## Calculated density of states near the Fermi level, Young's modulus, mean nearest-neighbour distance and Poisson's ratio of crystals of two elements

Every value in the table below is a calculated one: VASP was used with PBEsol to obtain the density of states near the Fermi level, Young's modulus, mean nearest-neighbour distance and Poisson's ratio of 13 crystals of two elements.

| crystal | DOS within 0.2 eV of the Fermi level (states/eV per atom) | Young's modulus (GPa) | mean nearest-neighbour distance (Å) | Poisson's ratio |
|---|---|---|---|---|
| CdSe (NiAs type) | 0.1 | 37 | 2.832 | 0.4119 |
| Sc2Fe (I4/mcm) | 1.0 | 61 | 2.668 | 0.3911 |
| NiSi (NiAs type) | 0.4 | 133 | 2.333 | 0.3775 |
| Rh2P (antifluorite) | 0.3 | 257 | 2.374 | 0.3326 |
| CaHg2 (P6/mmm) | 0.5 | 54 | 3.001 | 0.3064 |
| VPd3 (Cu3Au type) | 1.1 | 254 | 2.713 | 0.3004 |
| Co3Ni (P4/mmm) | 1.1 | 290 | 2.439 | 0.2967 |
| W3Si (Pm-3n) | 0.4 | 385 | 2.524 | 0.2854 |
| Si5C (P3m1) | 0.1 | 144 | 2.124 | 0.2652 |
| TaSe4 (P4/mcc) | 0.3 | 91 | 2.570 | 0.2268 |
| CrC (WC type) | 0.3 | 641 | 2.018 | 0.2124 |
| SiC (rock salt) | 0.1 | 501 | 2.018 | 0.1707 |
| ScB2 (P6/mmm) | 0.3 | 454 | 2.041 | 0.1225 |

If you sort the table by Poisson's ratio, you will find that a higher Poisson's ratio generally means a lower Young's modulus. Look at Rh2P and TaSe4 to see that the rule is not strict: Rh2P has a higher Poisson's ratio (0.3326 against 0.2268), but a higher Young's modulus (257 GPa against 91 GPa). CdSe stands out with the highest Poisson's ratio in the table (0.4119), while the lowest Poisson's ratio belongs to ScB2 (0.1225). Averaged over the 3 crystals that contain carbon, the Poisson's ratio is 0.2161. For the remaining crystals the average is 0.3051.